Computed substitution energy, change in volume per atom and density of states near the Fermi level for phosphorus-doped crystals

The table below lists the substitution energy, change in volume per atom and density of states near the Fermi level of 14 phosphorus-doped crystals, as calculated with PBEsol in the unnamed code.

```
crystal     crystal structure                     defect  substitution energy (eV)  change in volume (%)  DOS within 0.4 eV of the Fermi level (states/eV per atom)
PaSO             half-Heusler  P-doped, cell of 24 atoms                     1.453                 0.392                                                       1.48
Ti3C2F                  P-4m2  P-doped, cell of 24 atoms                    -0.618                 2.941                                                       0.68
La2SeS                 P4/mmm  P-doped, cell of 32 atoms                     1.050                 0.561                                                       0.56
VMoN2                   P-3m1  P-doped, cell of 36 atoms                     2.877                 2.871                                                       0.46
MoN                  P6_3/mmc  P-doped, cell of 32 atoms                     1.947                 2.999                                                       0.43
In2FeS4                spinel  P-doped, cell of 28 atoms                     1.561                 0.263                                                       0.42
Zn2Ni2SbAs               P4mm  P-doped, cell of 24 atoms                    -0.074                 1.222                                                       0.40
Ti3SiC2              P6_3/mmc  P-doped, cell of 48 atoms                     1.205                 1.857                                                       0.32
In3SbTe2                 Immm  P-doped, cell of 30 atoms                     0.681                -2.236                                                       0.30
GeSn                    P-3m1  P-doped, cell of 36 atoms                     0.504                -0.070                                                       0.28
Hf4InN3              P6_3/mmc  P-doped, cell of 48 atoms                     2.724                 1.905                                                       0.25
BaBiO3                    R-3  P-doped, cell of 30 atoms                     4.727                 3.425                                                       0.19
MoSi5C6                    Cm  P-doped, cell of 36 atoms                    -0.524                 2.604                                                       0.16
La2CuO4                I4/mmm  P-doped, cell of 35 atoms                     6.284                 3.612                                                       0.09
```

Within this table, the change in volume per atom showed no consistent dependence on the density of states near the Fermi level. A mean density of states near the Fermi level of 0.82 states/eV per atom was found for the 3 crystals that contain sulfur, against 0.32 states/eV per atom for the rest. Of the crystals in the table, P-doped PaSO had the highest density of states near the Fermi level, at 1.48 states/eV per atom, and P-doped La2CuO4 the lowest, at 0.09 states/eV per atom.

All defects were treated as neutral, and their energies referred to atoms exchanged with the pure elements.